The table covers 10 crystals that contain cadmium. Each row gives minimum optical phonon frequency and band gap as calculated with PBEsol, using VASP.

```
crystal        structure  min. optical phonon at Γ (cm⁻¹)  band gap (eV)
CdHF        half-Heusler                              229           2.00
ZnCd3S4            I-42m                               57           1.20
GaInCdTe4           P222                               41           0.59
Mg4ZnCdAs4            Pm                               38           0.48
Cd4Te2SeS             Cm                               28           0.40
ZnCd4Te4Se           R3m                               22           0.39
ZrCdCu2Te4          Aem2                               13           0.00
CdHg2Se3            P3m1                               21           0.00
Cd2HgTe2Se          P3m1                               22           0.00
CdPtS2            P4/mmm                               47           0.00
```

CdHF has the highest minimum optical phonon frequency in the table, 229 cm⁻¹, and ZrCdCu2Te4 the lowest, 13 cm⁻¹. I see a tendency for the minimum optical phonon frequency to be higher in crystals whose band gap is larger. Against this tendency, Cd4Te2SeS has a larger band gap than CdPtS2 (0.40 eV against 0.00 eV) and yet a lower minimum optical phonon frequency (28 cm⁻¹ against 47 cm⁻¹).